This table contains 14 crystals that contain gallium together with their density, density of states near the Fermi level and volume per atom. None of the values were taken from elsewhere, since I calculated all of them with r2SCAN+SOC in the unnamed plane-wave code.

| crystal | density (g/cm³) | DOS within 0.2 eV of the Fermi level (states/eV per atom) | volume per atom (Å³) |
|---|---|---|---|
| ThGa (Cmcm) | 9.76 | 0.9 | 25.662 |
| AlGa3PN3 (P3m1) | 4.92 | 0.0 | 13.044 |
| Nb2GaC (P6_3/mmc) | 7.69 | 0.4 | 14.445 |
| YGa2 (P6/mmm) | 6.07 | 0.4 | 20.820 |
| Ga3BSb3N (Cm) | 5.68 | 0.2 | 21.901 |
| BaGa3Cu (I4mm) | 6.40 | 0.4 | 21.267 |
| VGa (Cmcm) | 7.20 | 0.5 | 13.914 |
| Ga3SbAsP (P3m1) | 5.07 | 0.0 | 23.854 |
| BaGa3Pt (I4mm) | 8.25 | 0.5 | 21.793 |
| Zn3GaN (Pm-3m) | 6.57 | 0.4 | 14.146 |
| Ti2GaMo (P4/mmm) | 6.90 | 0.6 | 15.732 |
| GaCo (CsCl type) | 9.29 | 0.6 | 11.499 |
| MgGa3Pt (I4mm) | 8.07 | 0.3 | 17.638 |
| LaGa3Pt (I4mm) | 9.01 | 0.4 | 20.030 |

In general I found that a higher density of states near the Fermi level goes together with a higher density, but not in every case. An example that breaks the pattern is Ti2GaMo compared with LaGa3Pt. Its density of states near the Fermi level (0.6 states/eV per atom) is higher than that of LaGa3Pt (0.4 states/eV per atom), and still its density (6.90 g/cm³) is lower than the 9.01 g/cm³ of LaGa3Pt. A further exception in my data is YGa2 compared with MgGa3Pt. Although the density of states near the Fermi level of YGa2 is higher (0.4 states/eV per atom, against 0.3 states/eV per atom for MgGa3Pt), its density is lower, at 6.07 g/cm³ compared with 8.07 g/cm³. I found the highest density for ThGa, at 9.76 g/cm³, while the lowest belongs to AlGa3PN3, at 4.92 g/cm³.